Crystals that contain gold: net spin moment per atom, degree of spin polarisation near the Fermi level and density of states near the Fermi level

For 12 crystals that contain gold, we calculated the net spin moment per atom, degree of spin polarisation near the Fermi level and density of states near the Fermi level with LAK, running VASP. Here is what came out. For the geometry, we relied on structures relaxed earlier with PBE. The mean atomic mass is not a calculated result. It follows directly from the formula.

| crystal | net moment per atom (μB) | degree of spin polarisation (%) | DOS within 0.2 eV of the Fermi level (states/eV per atom) | mean atomic mass (u) |
|---|---|---|---|---|
| NiAu (WC type) | 0.332 | 81.40 | 1.515 | 127.83 |
| Ni3Au (Cu3Au type) | 0.602 | 78.42 | 1.168 | 93.26 |
| FeNiAu2 (P4/mmm) | 1.015 | 72.77 | 0.911 | 127.12 |
| CoAg2Au (Pmm2) | 0.468 | 68.43 | 0.750 | 117.91 |
| TiAu (Pmma) | 0.575 | 7.00 | 0.712 | 122.42 |
| Cs2MnAuCl6 (P-3m1) | 0.401 | 99.30 | 0.450 | 73.04 |
| Mn4Zn3Au (P4/mmm) | 1.931 | 30.66 | 0.402 | 76.61 |
| Mn2NiAuPb2 (R3m) | 1.352 | 0.66 | 0.401 | 129.99 |
| CrAuTe2 (P-3m1) | 0.804 | 34.84 | 0.324 | 126.04 |
| Mn2NiAuAs2 (R3m) | 1.509 | 77.27 | 0.215 | 85.90 |
| Mn2NiAuBi2 (R3m) | 1.513 | 65.98 | 0.198 | 130.58 |
| Mn2NiAuSb2 (R3m) | 1.506 | 76.52 | 0.192 | 101.51 |

On the whole, the net spin moment per atom goes down as the density of states near the Fermi level goes up, although some crystals may not fit the trend. A case that breaks the pattern is Ni3Au next to Cs2MnAuCl6. Its density of states near the Fermi level is higher, 1.168 states/eV per atom compared with 0.450 states/eV per atom, and still its net spin moment per atom is larger, 0.602 μB compared with 0.401 μB.

Averaged over the 6 crystals that contain manganese, the net spin moment per atom is 1.369 μB. The other crystals average 0.633 μB. Here is the net spin moment per atom along one group: Mn2NiAuAs2 1.509 μB, Mn2NiAuSb2 1.506 μB, Mn2NiAuBi2 1.513 μB. It neither rises nor falls all the way. None of the other crystals reaches the net spin moment per atom of Mn4Zn3Au, which is 1.931 μB, and none goes below that of NiAu, which is 0.332 μB.